This data set lists the work function and density of states near the Fermi level of 9 sheets that contain tellurium, all calculated with LDA in SIESTA.

```json
[
  {"crystal": "ZrTeSe", "form": "single layer", "work function (eV)": 5.2, "DOS within 0.2 eV of the Fermi level (states/eV per atom)": 0.2},
  {"crystal": "HfTe2", "form": "2 layers", "work function (eV)": 5.0, "DOS within 0.2 eV of the Fermi level (states/eV per atom)": 0.3},
  {"crystal": "In2Te3", "form": "single layer", "work function (eV)": 5.5, "DOS within 0.2 eV of the Fermi level (states/eV per atom)": 0.4},
  {"crystal": "TiSiTe", "form": "single layer", "work function (eV)": 5.0, "DOS within 0.2 eV of the Fermi level (states/eV per atom)": 0.4},
  {"crystal": "SiSnTe", "form": "single layer", "work function (eV)": 5.1, "DOS within 0.2 eV of the Fermi level (states/eV per atom)": 0.4},
  {"crystal": "PtTe", "form": "2 layers", "work function (eV)": 4.8, "DOS within 0.2 eV of the Fermi level (states/eV per atom)": 0.5},
  {"crystal": "TiVTe4", "form": "single layer", "work function (eV)": 5.0, "DOS within 0.2 eV of the Fermi level (states/eV per atom)": 0.6},
  {"crystal": "CoTe2", "form": "single layer", "work function (eV)": 4.9, "DOS within 0.2 eV of the Fermi level (states/eV per atom)": 0.7},
  {"crystal": "MnPTe3", "form": "single layer", "work function (eV)": 4.5, "DOS within 0.2 eV of the Fermi level (states/eV per atom)": 0.9}
]
```

- Of all entries, MnPTe3 has the highest density of states near the Fermi level, at 0.9 states/eV per atom, while ZrTeSe has the lowest density of states near the Fermi level, at 0.2 states/eV per atom.
- As a rule, though not without exceptions, the crystals whose density of states near the Fermi level is higher are those whose work function is smaller.
- Set against HfTe2, In2Te3 breaks the pattern: with 0.4 states/eV per atom its density of states near the Fermi level is higher than the 0.3 states/eV per atom of HfTe2, but with 5.5 eV its work function is larger than the 5.0 eV of HfTe2.